The following table holds band gaps of 9 crystals that contain hafnium, as computed with HSE06@PBE in GPAW. Before these calculations, another method, PBEsol, relaxes the crystal structures. The mean atomic mass is not a calculated result. It follows directly from the formula.

```
crystal     structure  mean atomic mass (u)  band gap (eV)
SrHfO3           P4mm                 62.82           5.56
Ba2ZrHfO6      P4/mmm                 64.04           5.17
HfGeSn2O8        Pmmm                 51.38           3.04
HfSnO4         I4_1/a                 60.20           4.84
SrHfTaNbO8         Cm                 55.66           4.97
Hf3SiO8         P-4m2                 57.63           3.47
SrHfSe3          P4mm                100.60           1.18
Hf2SiSnO8        Pmmm                 52.65           4.13
BaHf2PbO6      P4/mmm                 79.75           4.85
```

Among these crystals, SrHfO3 shows the largest band gap (5.56 eV), while SrHfSe3 shows the smallest (1.18 eV). Comparing the mean atomic mass with the band gap across the table reveals no clear pattern.